# Crystals of space group Ama2: formation energy, mean nearest-neighbour distance and density

For 12 crystals of space group Ama2, the formation energy, mean nearest-neighbour distance and density were calculated with PBEsol using VASP 6.6.1. The results are given below. The mean atomic mass is not a calculated result but follows from the formula.

```
crystal,formation energy (eV/atom),mean atomic mass (u),mean nearest-neighbour distance (Å),density (g/cm³)
CaCO3,-2.316,20,1.50,2.717
Mg2AlAgS4,-1.065,39,2.33,2.986
SiGe,0.014,50,2.38,3.926
In2CuAgS4,-0.421,66,2.34,4.918
MgZnSn2As4,-0.173,78,2.50,4.939
CdAg2SnS4,-0.342,72,2.45,5.013
Zn2SiSnAs4,-0.102,72,2.41,5.134
CuAgHgGeSe4,-0.136,95,2.43,6.440
CuAgHgSnSe4,-0.183,101,2.48,6.507
Cu2HgGeTe4,-0.040,114,2.57,6.694
NbV2Pt,-0.402,97,2.50,11.051
ZrTa2Au,-0.173,163,2.70,14.805
```

ZrTa2Au shows the highest density, 14.805 g/cm³, while CaCO3 shows the lowest density, 2.717 g/cm³. In most cases, a higher density goes with a higher mean atomic mass. The tendency does not hold for Zn2SiSnAs4 and MgZnSn2As4. Although Zn2SiSnAs4 has the higher density, 5.134 g/cm³ compared with 4.939 g/cm³, its mean atomic mass of 72 u is lower than the 78 u of MgZnSn2As4. The volume per atom of MgZnSn2As4 is 26.340 Å³, against 23.338 Å³ for Zn2SiSnAs4. This is why MgZnSn2As4 is less dense than Zn2SiSnAs4 even though its mean atomic mass is higher.